## Results for elemental crystals: density of states near the Fermi level and Drude plasma energy

For this sheet I ran r2SCAN+rVV10 calculations in the unnamed plane-wave code on 7 elemental crystals. The table gives the resulting density of states near the Fermi level and Drude plasma energy.

| crystal | DOS within 0.2 eV of the Fermi level (states/eV per atom) | Drude plasma energy (eV) |
|---|---|---|
| Cu (R-3m) | 0.3 | 8.93 |
| Rh (hcp) | 1.6 | 8.54 |
| Rh (fcc) | 1.2 | 10.42 |
| Rh (bcc) | 1.4 | 8.94 |
| Cu (fcc) | 0.3 | 9.30 |
| Rh (P6_3/mmc) | 1.4 | 8.34 |
| Pd (R-3m) | 2.2 | 6.17 |

In most cases, the crystal with the higher Drude plasma energy has the lower density of states near the Fermi level. The tendency does not hold for Rh (fcc) and Cu (R-3m): although the Drude plasma energy of Rh (fcc) (10.42 eV) is higher than that of Cu (R-3m) (8.93 eV), the density of states near the Fermi level of Rh (fcc) (1.2 states/eV per atom) is higher than that of Cu (R-3m) (0.3 states/eV per atom). Although Cu (R-3m) and Rh (bcc) have nearly equal Drude plasma energies, 8.93 eV and 8.94 eV, their densities of states near the Fermi level of 0.3 states/eV per atom and 1.4 states/eV per atom are clearly different.